We begin with a table of 9 point defects in crystals that contain tellurium. It shows the substitution energy, distance to the site's neighbours and change in volume per atom of each crystal, calculated in the unnamed plane-wave code with PBEsol.

```json
[
  {"crystal": "MgZnCd2Te4", "crystal structure": "Amm2", "defect": "Bi-doped, cell of 32 atoms", "substitution energy (eV)": 2.04, "mean distance to neighbours (Å)": 2.797, "change in volume (%)": 0.446},
  {"crystal": "CdTe", "crystal structure": "P3_121", "defect": "Bi-doped, cell of 24 atoms", "substitution energy (eV)": 1.52, "mean distance to neighbours (Å)": 2.831, "change in volume (%)": 0.527},
  {"crystal": "In4CuAg3Te8", "crystal structure": "P-4", "defect": "Bi-doped, cell of 32 atoms", "substitution energy (eV)": 1.13, "mean distance to neighbours (Å)": 2.788, "change in volume (%)": 0.295},
  {"crystal": "HgZnTe2", "crystal structure": "R3m", "defect": "Au-doped, cell of 28 atoms", "substitution energy (eV)": 1.08, "mean distance to neighbours (Å)": 2.705, "change in volume (%)": -0.167},
  {"crystal": "ZnTe", "crystal structure": "wurtzite", "defect": "Hg-doped, cell of 36 atoms", "substitution energy (eV)": 0.60, "mean distance to neighbours (Å)": 2.782, "change in volume (%)": 1.213},
  {"crystal": "Mn2CrTe3", "crystal structure": "C2/m", "defect": "In-doped, cell of 24 atoms", "substitution energy (eV)": 0.36, "mean distance to neighbours (Å)": 2.981, "change in volume (%)": 5.053},
  {"crystal": "LaBiTeO2", "crystal structure": "I4mm", "defect": "Pb-doped, cell of 25 atoms", "substitution energy (eV)": 0.32, "mean distance to neighbours (Å)": 2.495, "change in volume (%)": 2.386},
  {"crystal": "Cu2HgSiTe4", "crystal structure": "I-42m", "defect": "Zn-doped, cell of 40 atoms", "substitution energy (eV)": -0.40, "mean distance to neighbours (Å)": 2.666, "change in volume (%)": -0.986},
  {"crystal": "BeTe", "crystal structure": "zinc blende", "defect": "S-doped, cell of 54 atoms", "substitution energy (eV)": -0.93, "mean distance to neighbours (Å)": 2.187, "change in volume (%)": -1.456}
]
```

Of the crystals in the table, Bi-doped MgZnCd2Te4 has the highest substitution energy, 2.04 eV, and S-doped BeTe has the lowest, -0.93 eV. Broadly speaking, the substitution energy increases with the distance to the site's neighbours in this set, so that a larger distance to the site's neighbours generally means a higher substitution energy.

The trend does not hold for In-doped Mn2CrTe3 and Bi-doped In4CuAg3Te8. Although the distance to the site's neighbours of In-doped Mn2CrTe3 is larger (2.981 Å compared with 2.788 Å), its substitution energy of 0.36 eV is lower than the 1.13 eV of Bi-doped In4CuAg3Te8. For Bi-doped MgZnCd2Te4 the distance to the site's neighbours is 2.797 Å and for Hg-doped ZnTe it is 2.782 Å, almost the same value. The substitution energy, on the other hand, is 2.04 eV for Bi-doped MgZnCd2Te4 and 0.60 eV for Hg-doped ZnTe.